**Table of effective hole mass and band gap for crystals that contain sulfur**

Listed are 11 crystals that contain sulfur with their effective hole mass and band gap, as calculated in Quantum ESPRESSO with PBE.

| crystal | structure | hole mass (mₑ) | band gap (eV) |
|---|---|---|---|
| BaPb3S2O10 | Cm | 2.58 | 3.5 |
| K3SbS4 | R3c | 1.86 | 2.1 |
| Rb2TaAgS4 | Fddd | 1.63 | 2.5 |
| LiS | P6_3/mmc | 0.89 | 1.0 |
| Sc2SO2 | I4/mmm | 0.64 | 1.7 |
| Mg2ZrTiS6 | R3 | 0.63 | 1.1 |
| Cd2SO4 | P2/c | 0.60 | 1.7 |
| BaS | rock salt | 0.59 | 2.2 |
| MgCd3Se2S2 | P3m1 | 0.36 | 1.0 |
| Cd5Se4S | R3m | 0.17 | 0.5 |
| ZnHgS2 | P3m1 | 0.16 | 0.3 |

On the whole, a larger effective hole mass went with a larger band gap in this table. LiS and BaS did not fit the tendency. LiS had the larger effective hole mass, 0.89 mₑ against 0.59 mₑ, and still the smaller band gap, 1.0 eV against 2.2 eV. A mean effective hole mass of 0.38 mₑ was found for the 3 crystals that contain cadmium, and of 1.12 mₑ for the others. Of the crystals listed, BaPb3S2O10 had the largest effective hole mass, 2.58 mₑ, and ZnHgS2 the smallest effective hole mass, 0.16 mₑ. The calculations did not settle whether all of these crystals can be made, and some have never been made.